The table below gives the density of states near the Fermi level and defect formation energy of 10 point defects in crystals that contain molybdenum, calculated with r2SCAN in VASP.

| crystal | crystal structure | defect | DOS within 0.4 eV of the Fermi level (states/eV per atom) | defect formation energy (eV) |
|---|---|---|---|---|
| TiMo | Cmmm | Ti-on-Mo antisite, cell of 32 atoms | 1.10 | 0.0 |
| TiWMoC2 | R3m | H interstitial, cell of 36 atoms | 0.54 | −0.4 |
| NbWMo | P3m1 | W-on-Nb antisite, cell of 27 atoms | 0.44 | 0.1 |
| TaMo2Si2C5 | P3m1 | Li interstitial, cell of 41 atoms | 0.44 | 0.0 |
| W3Mo5N8 | Cm | N vacancy (site 3 of 6), cell of 31 atoms | 0.37 | 2.2 |
| NbMoN2 | P-6m2 | N vacancy, cell of 35 atoms | 0.36 | 2.0 |
| MoN | P6_3mc | He interstitial, cell of 33 atoms | 0.32 | 4.4 |
| WMo3Si8 | C2/m | Si vacancy (site 2 of 4), cell of 35 atoms | 0.30 | 3.0 |
| Zr3MoC4 | R-3m | O interstitial, cell of 33 atoms | 0.22 | 0.5 |
| TaWMo2Si8 | Pmmm | Ta-on-Si antisite (next to 4 Mo, 5 Si and 1 Ta), cell of 24 atoms | 0.21 | 2.3 |

On balance, a higher defect formation energy goes with a lower density of states near the Fermi level in this set. One departure from the trend involves the N vacancy in W3Mo5N8 and the O interstitial in Zr3MoC4. The defect formation energy is 2.2 eV for the N vacancy in W3Mo5N8 and 0.5 eV for the O interstitial in Zr3MoC4, whereas the density of states near the Fermi level is 0.37 states/eV per atom and 0.22 states/eV per atom respectively, so the density of states near the Fermi level of the N vacancy in W3Mo5N8 is higher despite its higher defect formation energy. Among the crystals that contain nitrogen, 3 in all, the mean defect formation energy comes to 2.9 eV, whereas the other entries give a mean of 0.8 eV. The defects are neutral, and their energies are for atoms exchanged with the pure elements.